The table lists the density, volume per atom and formation energy of 21 crystals that contain gallium, calculated with PBE in CP2K. Mean atomic masses are given for reference. They follow from the chemical formulas and are not results of the calculations.

```
crystal               mean atomic mass (u)  density (g/cm³)  volume per atom (Å³)  formation energy (eV/atom)
YGa7P8 (P3m1)                         51.5             3.87                22.143                     -0.4893
Al2GaSb3As4P2 (Cm)                    70.9             4.71                25.005                     -0.1300
Ga2In2Te3Se (Fmm2)                   103.9             5.66                30.462                     -0.3441
Ga2SbAs (Pmc2_1)                      84.0             5.15                27.079                     -0.2355
Ga3In2SbAs4 (R3m)                     86.0             5.16                27.668                     -0.2291
YGaSb2 (P3m1)                        100.5             4.56                36.574                     -0.3036
AlGa3P2N2 (P3m1)                      40.8             4.25                15.926                     -0.3613
GaAlSb2 (P-4m2)                       85.1             4.66                30.332                     -0.1650
TaGaO4 (Cmc2_1)                       52.4             6.79                12.830                     -2.2812
GaIn5SbN5 (P3m1)                      69.6             6.37                18.147                      0.0766
ScGa2InN4 (Pmmm)                      44.4             6.52                11.309                     -0.3303
Y2GaSn2As (Amm2)                      93.3             6.31                24.566                     -0.6076
Al2GaInSb2As2 (Fmm2)                  79.0             4.63                28.350                     -0.2528
GaCo (CsCl type)                      64.3             8.85                12.067                     -0.2389
GaInN2 (Pmc2_1)                       53.1             6.32                13.966                     -0.1764
GaSb (Pmmn)                           95.7             6.44                24.682                      0.0382
CaGaSiH (P3m1)                        34.7             3.31                17.395                     -0.3695
LuAlGa2O6 (R3)                        43.7             6.87                10.566                     -2.4507
Hf4GaN3 (P6_3/mmc)                   103.2            12.69                13.510                     -1.5661
Sr2NbGaO6 (Fm-3m)                     43.4             5.62                12.822                     -2.6737
CaGa3Si (I4mm)                        55.5             4.47                20.607                     -0.2674
```

The volume per atom generally follows the mean atomic mass. A higher mean atomic mass usually comes with a larger volume per atom, though not in every case. The trend does not hold everywhere. Compared with Al2GaSb3As4P2, Hf4GaN3 has a higher mean atomic mass (103.2 u against 70.9 u), but its volume per atom is smaller (13.510 Å³ against 25.005 Å³). GaCo and CaGaSiH also go against the trend. GaCo has the higher mean atomic mass of the two, 64.3 u against 34.7 u, and still its volume per atom is smaller, with 12.067 Å³ for GaCo and 17.395 Å³ for CaGaSiH. Although their mean atomic mass is almost identical, at 103.9 u for Ga2In2Te3Se and 103.2 u for Hf4GaN3, the two differ clearly in volume per atom, with 30.462 Å³ and 13.510 Å³.